# Comparison of shear modulus, heat capacity at 300 K, minimum optical phonon frequency and density across crystals that contain mercury

The following values of shear modulus, heat capacity at 300 K, minimum optical phonon frequency and density were computed for 9 crystals that contain mercury. All calculations were performed with PET-OMAD-S in UPET 0.3.1.

```
crystal      structure  shear modulus (GPa)  isobaric heat capacity at 300 K (J/(K·mol of atoms))  min. optical phonon at Γ (cm⁻¹)  density (g/cm³)
CdHg2S3          I-4m2                   15                                                 23.42                               24            6.719
Cd3HgS4          P-4m2                   16                                                 23.29                               30            5.557
CdHgS2           P-4m2                   16                                                 23.37                               33            6.259
ZnHgSe2          P-4m2                   21                                                 24.07                               34            6.937
ZnHgS2             R3m                   23                                                 23.14                               40            6.201
ZnHgS2            P3m1                   22                                                 23.13                               40            6.203
Ga2HgTe4           I-4                   17                                                 24.30                               41            6.458
MgHgS2             R3m                   15                                                 22.79                               43            5.031
LiHgP     half-Heusler                   31                                                 23.87                              158            7.127
```

- Of the crystals listed, LiHgP has the highest density (7.127 g/cm³), while MgHgS2 has the lowest density (5.031 g/cm³).
- Crystals with a higher heat capacity at 300 K are generally found to have a higher density as well, although the trend is not followed in every case.
- An exception to this is found in Cd3HgS4 and ZnHgS2 (P3m1). The heat capacity at 300 K of Cd3HgS4 is higher (23.29 J/(K·mol of atoms) against 23.13 J/(K·mol of atoms)), yet its density is lower, at 5.557 g/cm³ compared with 6.203 g/cm³.
- The table may be divided into the 6 crystals that contain sulfur and the others. The mean density is 5.995 g/cm³ in the first group and 6.841 g/cm³ in the second.